## Elastic constant C33, elastic constant C11, Debye temperature and density of crystals of three elements

The table lists 12 crystals of three elements together with their elastic constant C33, elastic constant C11, Debye temperature and density, as calculated with PBEsol in VASP 6.6.1.

| crystal | structure | C33 (GPa) | C11 (GPa) | elastic Debye temperature (K) | density (g/cm³) |
|---|---|---|---|---|---|
| HfNbN2 | P4/mmm | 674.76 | 521 | 565.9 | 11.4 |
| Ti3Co4Cu | R-3m | 323.11 | 302 | 335.6 | 7.7 |
| FePdPt2 | P4/mmm | 307.72 | 320 | 322.0 | 16.1 |
| SrAl2C2 | P-3m1 | 255.85 | 269 | 701.2 | 3.9 |
| ZrPdSi | P-62m | 252.63 | 264 | 428.9 | 7.7 |
| InAuS2 | R-3m | 247.10 | 75 | 176.3 | 6.6 |
| Co2BrN | P-4m2 | 200.02 | 173 | 254.7 | 6.5 |
| TiAlAg | I4mm | 165.11 | 195 | 413.3 | 6.3 |
| ScCuAs2 | P4/nmm | 138.50 | 188 | 382.3 | 6.5 |
| CaWO4 | I4_1/a | 128.46 | 143 | 307.2 | 6.2 |
| Ga2In3P5 | I-4m2 | 109.27 | 131 | 336.6 | 4.6 |
| LiInSe2 | P-4m2 | 41.22 | 70 | 197.0 | 4.5 |

Of the crystals in the table, FePdPt2 has the highest density, at 16.1 g/cm³, and SrAl2C2 the lowest, at 3.9 g/cm³. As a rough rule here, the higher the elastic constant C33, the higher the density. The trend does not hold for SrAl2C2 compared with ScCuAs2. With 255.85 GPa against 138.50 GPa, SrAl2C2 has the higher elastic constant C33, but its density of 3.9 g/cm³ is lower than that of ScCuAs2, which is 6.5 g/cm³.